# Density, density of states near the Fermi level, volume per atom and band gap of crystals that contain magnesium

Listed below are the density, density of states near the Fermi level, volume per atom and band gap of 12 crystals that contain magnesium, as calculated with r2SCAN in VASP.

\begin{tabular}{lrrrrr}
\hline
crystal & structure & density (g/cm³) & DOS within 0.2 eV of the Fermi level (states/eV per atom) & volume per atom (Å³) & band gap (eV) \\
\hline
NaNdMgHg & F-43m & 5.9 & 1.84 & 27.69 & 0.00 \\
MgAg2Au & Heusler & 10.4 & 0.28 & 17.46 & 0.00 \\
Y2Mg3Zn5 & Amm2 & 4.7 & 0.49 & 20.35 & 0.00 \\
MgHg2Se2S & P3m1 & 7.8 & 0.35 & 21.91 & 0.00 \\
MgAlPt2 & P2\_1 & 12.0 & 0.39 & 15.22 & 0.00 \\
MgZn3P2S & P4/mmm & 4.0 & 0.32 & 18.60 & 0.00 \\
Mg2Bi & antifluorite & 4.8 & 0.68 & 29.46 & 0.00 \\
MgAl2 & CdI2 type & 2.4 & 0.34 & 17.91 & 0.00 \\
Mg4PbAs2P2 & P4/mmm & 3.9 & 0.63 & 24.54 & 0.00 \\
YMgGe & P6\_3/mmc & 4.8 & 0.46 & 21.51 & 0.00 \\
MgVO3 & cubic perovskite & 4.0 & 0.31 & 10.36 & 0.00 \\
MgAl2Ga & I-4m2 & 3.6 & 0.33 & 17.24 & 0.00 \\
\hline
\end{tabular}

In this table, density of states near the Fermi level and density show no clear relation. The highest density in the table belongs to MgAlPt2, at 12.0 g/cm³, and the lowest to MgAl2, at 2.4 g/cm³.